This table holds the outward shift of the neighbours, maximum shift of a host atom, gap between filled and empty levels and defect formation energy that I calculated for 16 sulfur vacancies. The calculations were done with PBEsol in VASP 6.6.1.

| crystal | crystal structure | defect | mean outward shift of neighbours (Å) | max. shift of a host atom (Å) | gap between filled and empty levels (eV) | defect formation energy (eV) |
|---|---|---|---|---|---|---|
| Cd2SbPS6 | – | S vacancy (3-fold site), sheet, cell of 29 atoms | -0.313 | 0.4 | 1.44 | -0.06 |
| AlPS4 | I-4 | S vacancy, cell of 29 atoms | -0.311 | 0.6 | 2.18 | 1.64 |
| ZnS | wurtzite | S vacancy, cell of 35 atoms | -0.311 | 0.5 | 1.96 | 2.14 |
| K2Sb4S7 | C2/c | S vacancy (site 1 of 4), cell of 25 atoms | -0.293 | 0.5 | 0.79 | 1.43 |
| Cd2SeS | P3m1 | S vacancy (site 1 of 2), cell of 31 atoms | -0.285 | 0.8 | 1.09 | 2.91 |
| Na3AgS2 | Ibam | S vacancy, cell of 23 atoms | -0.272 | 0.3 | 1.07 | 3.32 |
| ZnCd3Se2S2 | R3m | S vacancy (next to 3 Cd and 1 Zn), cell of 31 atoms | -0.263 | 0.4 | 1.00 | 3.05 |
| Zn5CdS6 | P3m1 | S vacancy (site 5 of 6), cell of 35 atoms | -0.249 | 0.6 | 1.58 | 3.70 |
| MgZn3S4 | P3m1 | S vacancy (site 1 of 4), +1% biaxial strain in the (0001) plane, cell of 31 atoms | -0.185 | 0.7 | 1.62 | 3.78 |
| Zn3SeS2 | R3m | S vacancy (site 1 of 2), cell of 23 atoms | -0.184 | 0.6 | 1.31 | 3.75 |
| Mg3CdTeS3 | P3m1 | S vacancy (next to 3 Cd and 1 Mg), cell of 31 atoms | -0.115 | 0.9 | 0.78 | 3.20 |
| Zn6TeSe3S2 | Pm | S vacancy (site 2 of 2), cell of 23 atoms | -0.057 | 0.7 | 0.88 | 3.69 |
| NiS | P4_2/mmc | S vacancy, cell of 31 atoms | -0.046 | 0.1 | 0.02 | 2.69 |
| Sn4Se3S5 | Cm | S vacancy (site 2 of 4), cell of 23 atoms | 0.072 | 0.6 | 0.00 | 1.54 |
| V2SiS2N2 | P-6m2 | S vacancy, cell of 27 atoms | 0.083 | 0.4 | 0.00 | 2.45 |
| Zn3Hg2Te3S2 | R3m | S vacancy (next to 1 Hg and 3 Zn), cell of 29 atoms | 0.225 | 1.4 | 0.07 | 1.73 |

Sorting by outward shift of the neighbours shows a tendency: the crystals with a larger outward shift of the neighbours mostly have a smaller gap between filled and empty levels. The S vacancy in MgZn3S4 and the S vacancy in K2Sb4S7 are an exception. The S vacancy in MgZn3S4 has the larger outward shift of the neighbours (-0.185 Å against -0.293 Å). Yet its gap between filled and empty levels is larger, at 1.62 eV against 0.79 eV. I record a further deviation for the S vacancy in Zn5CdS6 relative to the S vacancy in Cd2SeS: the outward shift of the neighbours of the S vacancy in Zn5CdS6 (-0.249 Å) is larger than that of the S vacancy in Cd2SeS (-0.285 Å), whereas the gap between filled and empty levels of the S vacancy in Zn5CdS6 (1.58 eV) is larger than that of the S vacancy in Cd2SeS (1.09 eV). I separated the 3 crystals that contain tellurium from the rest. Their mean outward shift of the neighbours is 0.018 Å, that of the rest -0.197 Å.

All defects are taken as neutral. Their energies refer to atoms exchanged with the pure elements.